Here you will find 12 point defects in crystals that contain platinum, each with its distance to the site's neighbours and substitution energy. None of these values are measured. They come from PET-OMat-S calculations run in UPET.

| crystal | crystal structure | defect | mean distance to neighbours (Å) | substitution energy (eV) |
|---|---|---|---|---|
| In2Pt | antifluorite | Co-doped, cell of 24 atoms | 2.70 | 1.8 |
| PtTe2 | CdI2 type | Sb-doped, cell of 27 atoms | 2.95 | 1.6 |
| NiPd2PtSi2 | P-4m2 | Au-doped, cell of 24 atoms | 2.71 | 1.3 |
| Cu6PtAs | Fm-3m | Cd-doped, cell of 32 atoms | 2.69 | 1.2 |
| GaHg2PtPb2 | R-3m | Ir-doped, cell of 24 atoms | 2.88 | 1.1 |
| AlPt3 | I4/mcm | Ga-doped, cell of 32 atoms | 2.79 | 1.0 |
| AlPt | P2_13 | Si-doped, cell of 32 atoms | 2.59 | 1.0 |
| KPt2Se3 | R-3m | Ir-doped, cell of 24 atoms | 2.53 | 0.7 |
| Hg2Pt | P4/mmm | Ag-doped, cell of 24 atoms | 2.90 | 0.5 |
| AuPt | WC type | Cu-doped, cell of 36 atoms | 2.82 | -0.4 |
| PtRu | P4/mmm | Mo-doped, −1.6% biaxial strain in the (001) plane, cell of 32 atoms | 2.72 | -1.0 |
| Pt | fcc | Li-doped, cell of 27 atoms | 2.75 | -1.8 |

The distance to the site's neighbours ranges from 2.53 Å for Ir-doped KPt2Se3 to 2.95 Å for Sb-doped PtTe2. Sorting by substitution energy does not put the crystals in any recognisable order of distance to the site's neighbours. Defect energies in this set are for neutral defects, with atoms exchanged with the pure elements.